**Tabulated formation energy, elastic constant C13, c-axis thermal expansion coefficient at 300 K and Poisson's ratio of crystals of space group R-3m that contain selenium**

This table collects the formation energy, elastic constant C13, c-axis thermal expansion coefficient at 300 K and Poisson's ratio of 9 crystals of space group R-3m that contain selenium. Each value was calculated in VASP with PBEsol.

| crystal | formation energy (eV/atom) | C13 (GPa) | c-axis thermal expansion coefficient at 300 K (×10⁻⁶/K) | Poisson's ratio |
|---|---|---|---|---|
| MgCdSe2 | -0.8469 | 45.4 | 16.96 | 0.27 |
| MgPbSe2 | -0.8651 | 44.0 | 18.59 | 0.28 |
| RbScSe2 | -1.6038 | 25.4 | 19.17 | 0.25 |
| NaGaSe2 | -0.7312 | 22.3 | 24.05 | 0.26 |
| YTlSe2 | -1.3721 | 30.9 | 25.07 | 0.26 |
| LuTlSe2 | -1.3028 | 31.7 | 25.32 | 0.25 |
| NaInSe2 | -0.8001 | 22.2 | 27.24 | 0.25 |
| LiYSe2 | -1.7222 | 23.4 | 29.02 | 0.24 |
| LiInSe2 | -0.8107 | 21.4 | 29.70 | 0.23 |

With 45.4 GPa, the elastic constant C13 of MgCdSe2 is the highest in the table. That of LiInSe2, 21.4 GPa, is the lowest. Crystals with a larger c-axis thermal expansion coefficient at 300 K tend to have a lower elastic constant C13. LuTlSe2 and RbScSe2 run against this tendency. LuTlSe2 has the larger c-axis thermal expansion coefficient at 300 K of the two (25.32 ×10⁻⁶/K and 19.17 ×10⁻⁶/K), while its elastic constant C13 is higher (31.7 GPa and 25.4 GPa).